Each row holds one of 6 films with (10-10) faces that contain silver. The columns give work function, density of states near the Fermi level and surface energy. The values come from calculations with PBEsol in Quantum ESPRESSO.

```
crystal            crystal structure    film  work function (eV)  DOS within 0.2 eV of the Fermi level (states/eV per atom)  surface energy (J/m²)
NiAg(10-10)                     R-3m   4.7 Å                 4.8                                                        1.4                   1.47
CoAg(10-10)                NiAs type   6.9 Å                 4.8                                                        0.9                   1.03
AgAuPd2Sn2(10-10)              P-3m1   4.0 Å                 4.4                                                        0.5                   0.97
In3Ag2(10-10)                  P-3m1  12.2 Å                 4.2                                                        0.5                   0.76
MgAg(10-10)                     R-3m   4.3 Å                 3.8                                                        0.5                   0.91
YAgSi(10-10)                   P-62m  18.0 Å                 3.0                                                        0.2                   1.67
```

Of the crystals in the table, NiAg(10-10) has the highest density of states near the Fermi level, at 1.4 states/eV per atom. The lowest density of states near the Fermi level belongs to YAgSi(10-10), at 0.2 states/eV per atom. The table shows a tendency. As the work function grows, the density of states near the Fermi level mostly grows as well.